# Calculated density of states near the Fermi level, surface energy and work function for films with (311) faces

Calculations with r2SCAN in VASP 6.6.1 supplied the density of states near the Fermi level, surface energy and work function shown for the 8 films with (311) faces in this table.

| crystal | crystal structure | film | DOS within 0.2 eV of the Fermi level (states/eV per atom) | surface energy (J/m²) | work function (eV) |
|---|---|---|---|---|---|
| Al2Pt(311) | antifluorite | 7.1 Å | 0.50 | 1.860 | 4.52 |
| Ir(311) | fcc | 13.9 Å | 1.08 | 3.123 | 5.30 |
| VIr3(311) | Cu3Au type | 6.9 Å | 0.99 | 3.407 | 4.78 |
| Cu3Pt(311) | Cu3Au type | 4.4 Å | 0.38 | 1.929 | 4.96 |
| Mg(311) | fcc | 6.8 Å | 0.49 | 0.805 | 3.56 |
| Ag(311) | fcc | 12.2 Å | 0.25 | 1.022 | 4.19 |
| Pt(311) | fcc | 5.9 Å | 1.09 | 1.813 | 5.99 |
| GaFe3(311) | Cu3Au type | 6.5 Å | 0.66 | 2.275 | 4.37 |

No crystal here exceeds Pt(311) in work function, and none falls below Mg(311), whose value of 3.56 eV compares with 5.99 eV for Pt(311). Crystals with a higher density of states near the Fermi level tend to have a larger work function as well, though the trend is not strict. Compare GaFe3(311) with Cu3Pt(311). The former has the higher density of states near the Fermi level, 0.66 states/eV per atom against 0.38 states/eV per atom, but its work function is smaller, 4.37 eV against 4.96 eV. The 3 crystals that contain platinum have a mean work function of 5.16 eV, while the remaining ones average 4.44 eV.